Calculated values of the volume per atom, minimum optical phonon frequency and maximum zone-centre phonon frequency without LO shift for 8 crystals that contain hafnium are summarized below. The calculations used MACE-MPA-0 as implemented in MACE 0.3.16.

| crystal | volume per atom (Å³) | min. optical phonon at Γ (cm⁻¹) | max. phonon at Γ, no LO shift (cm⁻¹) |
|---|---|---|---|
| HfZn4SiO8 (I-4) | 12.9 | 72.1 | 792 |
| HfNb3S4O4 (Cmmm) | 16.2 | −148.3 | 502 |
| Hf2TaC (Imm2) | 16.5 | −108.7 | 444 |
| Hf3SnSe8 (P2) | 25.6 | 32.2 | 195 |
| Hf3NbN2 (Amm2) | 15.1 | 22.1 | 532 |
| HfCr2CN2 (I4/mmm) | 10.1 | −81.2 | 522 |
| HfTi2VO8 (P422) | 10.1 | −157.8 | 684 |
| Hf2SiN4 (Imma) | 11.6 | 69.0 | 765 |

A larger volume per atom is mostly accompanied by a lower maximum zone-centre phonon frequency without LO shift in this set, though not in every case. HfZn4SiO8 runs against this trend. Its volume per atom is larger than that of HfCr2CN2 (12.9 Å³ against 10.1 Å³), yet its maximum zone-centre phonon frequency without LO shift is higher (792 cm⁻¹ against 522 cm⁻¹). A negative value among the phonon frequencies below stands for an imaginary frequency, and it signals that this form of the structure is not stable. The calculations say nothing about whether all of these crystals can be made, and several of them exist so far only on paper.